A survey of Poisson's ratio and estimated Vickers hardness in crystals of four elements

All entries in the table below, the Poisson's ratio and estimated Vickers hardness of 8 crystals of four elements, are results of calculations with PET-MAD-S 1.6 performed in UPET 0.3.1.

| crystal | structure | Poisson's ratio | estimated Vickers hardness (GPa) |
|---|---|---|---|
| Ga5Sb2As2P | Imm2 | 0.236 | 5.7 |
| AlGa7Sb4As4 | P3m1 | 0.247 | 5.1 |
| AlGa2Sb2As | C222_1 | 0.252 | 4.9 |
| Al4SbAsP2 | Pmm2 | 0.257 | 5.9 |
| GaInSbAs | P3m1 | 0.269 | 4.3 |
| AlGa2InSb4 | Ima2 | 0.274 | 3.7 |
| GaIn2SbAs2 | I-4m2 | 0.281 | 4.1 |
| In10Sb3As6P | P1 | 0.303 | 3.6 |

As a rule, crystals with a higher estimated Vickers hardness tend to have a lower Poisson's ratio, though the tendency is not strict. The tendency breaks down for Al4SbAsP2 and AlGa7Sb4As4: Al4SbAsP2 has the higher estimated Vickers hardness of the two (5.9 GPa against 5.1 GPa), yet its Poisson's ratio (0.257) is higher than that of AlGa7Sb4As4 (0.247). In this set, no crystal exceeds Al4SbAsP2 in estimated Vickers hardness (5.9 GPa), and none falls below In10Sb3As6P (3.6 GPa).